The values in the table are not measured but calculated: volume per atom and density of states near the Fermi level for 11 crystals of space group Pmm2, obtained with PBE in SIESTA.

| crystal | volume per atom (Å³) | DOS within 0.2 eV of the Fermi level (states/eV per atom) |
|---|---|---|
| TaNb2VSi4 | 15.4 | 0.44 |
| In3Au3Sb2 | 26.3 | 0.43 |
| In3Cu3Sb2 | 23.1 | 0.39 |
| CuPdSnBi | 21.8 | 0.47 |
| Zr3Ag3Hg2 | 20.4 | 0.64 |
| In3Ag3Sb2 | 26.4 | 0.40 |
| FeCoNi | 11.2 | 0.76 |
| InAgAu2 | 19.0 | 0.26 |
| Ti2AuPd | 16.3 | 1.24 |
| HfVSiGe | 16.4 | 0.71 |
| NiIrRu2 | 13.4 | 1.28 |

Here the volume per atom and the density of states near the Fermi level tend to move in opposite directions. Not every pair follows this. Although In3Au3Sb2 has a larger volume per atom than InAgAu2 (26.3 Å³ against 19.0 Å³), its density of states near the Fermi level is higher (0.43 states/eV per atom against 0.26 states/eV per atom). We see the same departure from the trend for Zr3Ag3Hg2 and TaNb2VSi4. Although Zr3Ag3Hg2 has a larger volume per atom than TaNb2VSi4 (20.4 Å³ versus 15.4 Å³), its density of states near the Fermi level (0.64 states/eV per atom) is higher than that of TaNb2VSi4 (0.44 states/eV per atom). Of the crystals in the table, 4 contain indium. Their mean density of states near the Fermi level is 0.37 states/eV per atom, compared with 0.79 states/eV per atom for all the others. Look at Ti2AuPd (volume per atom 16.3 Å³, density of states near the Fermi level 1.24 states/eV per atom) and HfVSiGe (volume per atom 16.4 Å³, density of states near the Fermi level 0.71 states/eV per atom): close in the one, clearly apart in the other.

The calculations say nothing about whether each of these crystals can be made. Some of them exist only on paper so far.